This table covers 6 crystals of two elements. For each, it gives the minimum direct gap, minimum optical phonon frequency, maximum zone-centre phonon frequency without LO shift and mean nearest-neighbour distance, calculated with WC in SIESTA.

```json
[
  {"crystal": "Na3Sb (P6_3/mmc)", "minimum direct gap (eV)": 0.450, "min. optical phonon at Γ (cm⁻¹)": 50, "max. phonon at Γ, no LO shift (cm⁻¹)": 205, "mean nearest-neighbour distance (Å)": 3.118},
  {"crystal": "MgS (P6_3mc)", "minimum direct gap (eV)": 3.281, "min. optical phonon at Γ (cm⁻¹)": 68, "max. phonon at Γ, no LO shift (cm⁻¹)": 396, "mean nearest-neighbour distance (Å)": 2.465},
  {"crystal": "La2O3 (P-3m1)", "minimum direct gap (eV)": 3.896, "min. optical phonon at Γ (cm⁻¹)": 110, "max. phonon at Γ, no LO shift (cm⁻¹)": 441, "mean nearest-neighbour distance (Å)": 2.427},
  {"crystal": "Na2O (Pn-3m)", "minimum direct gap (eV)": 0.661, "min. optical phonon at Γ (cm⁻¹)": -28, "max. phonon at Γ, no LO shift (cm⁻¹)": 438, "mean nearest-neighbour distance (Å)": 2.164},
  {"crystal": "Cu2O (Pn-3m)", "minimum direct gap (eV)": 0.505, "min. optical phonon at Γ (cm⁻¹)": 53, "max. phonon at Γ, no LO shift (cm⁻¹)": 660, "mean nearest-neighbour distance (Å)": 1.835},
  {"crystal": "Si3N4 (I-43d)", "minimum direct gap (eV)": 4.027, "min. optical phonon at Γ (cm⁻¹)": 270, "max. phonon at Γ, no LO shift (cm⁻¹)": 922, "mean nearest-neighbour distance (Å)": 1.754}
]
```

The mean nearest-neighbour distance ranges from 1.754 Å for Si3N4 to 3.118 Å for Na3Sb. A trend links the two properties. When the mean nearest-neighbour distance is larger, the maximum zone-centre phonon frequency without LO shift is usually lower. An exception is La2O3. Its mean nearest-neighbour distance of 2.427 Å is larger than the 2.164 Å of Na2O. Its maximum zone-centre phonon frequency without LO shift of 441 cm⁻¹ is higher than the 438 cm⁻¹ of Na2O. In the phonon table, a negative frequency represents an imaginary one. An imaginary frequency implies that the structure is unstable in this form.